Single layers compared by effective hole mass, band gap and effective electron mass

The table below lists the effective hole mass, band gap and effective electron mass of 7 single layers. All values were calculated with LDA (VWN) in FLEUR. Before these calculations, the crystal structures had been relaxed with a different method, r2SCAN+D3(BJ).

| crystal | hole mass (mₑ) | band gap (eV) | electron mass (mₑ) |
|---|---|---|---|
| ZrS2 | 0.247 | 1.093 | 0.5 |
| Bi2Te2S | 0.344 | 0.850 | 0.1 |
| WMoSe2S2 | 0.509 | 1.506 | 0.4 |
| Bi2Te3 | 0.528 | 0.901 | 0.1 |
| MgI2 | 0.578 | 3.518 | 0.4 |
| YCl3 | 2.873 | 4.827 | 1.7 |
| InTe | 3.565 | 1.427 | 0.1 |

Of all the crystals in the table, YCl3 has the largest band gap, 4.827 eV, and Bi2Te2S has the smallest, 0.850 eV. There is a tendency here: a larger effective electron mass usually goes along with a larger band gap. The trend is not followed by ZrS2 and WMoSe2S2. The effective electron mass of ZrS2 is larger (0.5 mₑ, against 0.4 mₑ for WMoSe2S2), while the band gap of ZrS2, at 1.093 eV, is smaller than the 1.506 eV of WMoSe2S2. The crystals that contain tellurium, 3 in all, have a mean band gap of 1.059 eV, while the other crystals have a mean of 2.736 eV.